# Crystals that contain sulfur, density, longitudinal speed of sound and Debye temperature

The 7 crystals that contain sulfur in the table are listed with their density, longitudinal speed of sound and Debye temperature. These were obtained from calculations with SevenNet-l3i5 in SevenNet. Mean atomic masses are obtained from the formulas, independently of any calculation.

```
crystal,structure,mean atomic mass (u),density (g/cm³),longitudinal speed of sound (km/s),elastic Debye temperature (K)
La4Se3SO4,Cm,74.05,5.95,4.497,283.7
Mn4ZnCdS8,F-43m,46.72,4.43,4.843,258.9
SiGe3S8,C2,41.87,2.85,3.646,256.0
CoNi2Sn2S2,C2/m,68.27,6.89,3.915,252.2
Ca2Ir2S5O,Amm2,64.09,5.79,3.966,218.9
CdPb5Se2S4,C2/m,119.55,7.34,3.154,186.1
TaPb2SbS6,C2/m,90.95,6.03,3.404,167.1
```

Crystals with a higher Debye temperature mostly have a higher longitudinal speed of sound as well. SiGe3S8 and Ca2Ir2S5O run against this tendency. SiGe3S8 has the higher Debye temperature, 256.0 K against 218.9 K, but its longitudinal speed of sound, 3.646 km/s, is lower than the 3.966 km/s of Ca2Ir2S5O. Compare Mn4ZnCdS8 and SiGe3S8: Debye temperature 258.9 K and 256.0 K, longitudinal speed of sound 4.843 km/s and 3.646 km/s. The first pair is close, the second is not.